Calculated values of densities of states near the Fermi level across crystals that contain calcium

Below we give the densities of states near the Fermi level for 7 crystals that contain calcium, as calculated with PBEsol in PySCF. The crystal structures come from a prior relaxation with r2SCAN. We obtain the mean atomic mass from the chemical formula, not from the calculations.

\begin{tabular}{lrrr}
\hline
crystal & structure & DOS within 0.2 eV of the Fermi level (states/eV per atom) & mean atomic mass (u) \\
\hline
CaWO3 & cubic perovskite & 0.32 & 54.38 \\
CaCu2Sn2 & I4/mmm & 0.33 & 80.92 \\
CaCu2Sn2 & Cmcm & 0.33 & 80.92 \\
CaCu2Sn2 & C2/m & 0.36 & 80.92 \\
CaCu2Sn2 & P4/nmm & 0.40 & 80.92 \\
CaSi2 & fluorite & 0.43 & 32.08 \\
Ca2GeSn & Amm2 & 0.50 & 67.87 \\
\hline
\end{tabular}

The entries do not reveal a consistent dependence of the density of states near the Fermi level on the mean atomic mass. For the 4 entries that contain copper, the average density of states near the Fermi level comes to 0.35 states/eV per atom, while the remaining entries average 0.42 states/eV per atom.